**The ionisation energy, surface energy, minimum direct gap and electron affinity of films that contain aluminium, calculated**

For 9 films that contain aluminium, the table shows ionisation energy, surface energy, minimum direct gap and electron affinity. These are results of PBE calculations run in GPAW 26.7.0.

| crystal | crystal structure | film | ionisation energy (eV) | surface energy (J/m²) | minimum direct gap (eV) | electron affinity (eV) |
|---|---|---|---|---|---|---|
| TaAlO4(110) | I4_1md | 6.9 Å | 8.0 | 1.17 | 3.2 | 4.8 |
| AlIn2P3(11-20) | P3m1 | 6.2 Å | 5.4 | 0.69 | 0.8 | 4.7 |
| Al2AsP(100) | P-4m2 | 9.9 Å | 5.4 | 0.80 | 1.2 | 4.6 |
| AlIn2Sb3(100) | I-4m2 | 6.9 Å | 4.7 | 0.43 | 0.6 | 4.5 |
| Al3AsP2(010) | Imm2 | 11.8 Å | 5.5 | 0.89 | 1.7 | 4.4 |
| Al2InP3(100) | Cmc2_1 | 17.9 Å | 5.6 | 0.77 | 2.1 | 3.9 |
| InAlSb2(11-20) | R3m | 9.1 Å | 4.8 | 0.42 | 1.0 | 3.9 |
| Al2O3(10-11) | R-3c | 6.0 Å | 8.1 | 1.12 | 4.8 | 3.3 |
| AlB2N3(100) | Imm2 | 6.8 Å | 5.5 | 1.69 | 2.5 | 3.3 |

On the whole, the surface energy is higher where the minimum direct gap is larger. Al2O3(10-11) goes against this. Its minimum direct gap is larger than that of AlB2N3(100) (4.8 eV against 2.5 eV), yet its surface energy is lower (1.12 J/m² against 1.69 J/m²).

Taking the 4 crystals that contain indium, the surface energy averages 0.58 J/m², against 1.13 J/m² for the remainder. Of the crystals listed, AlB2N3(100) has the highest surface energy (1.69 J/m²). The lowest belongs to InAlSb2(11-20) (0.42 J/m²).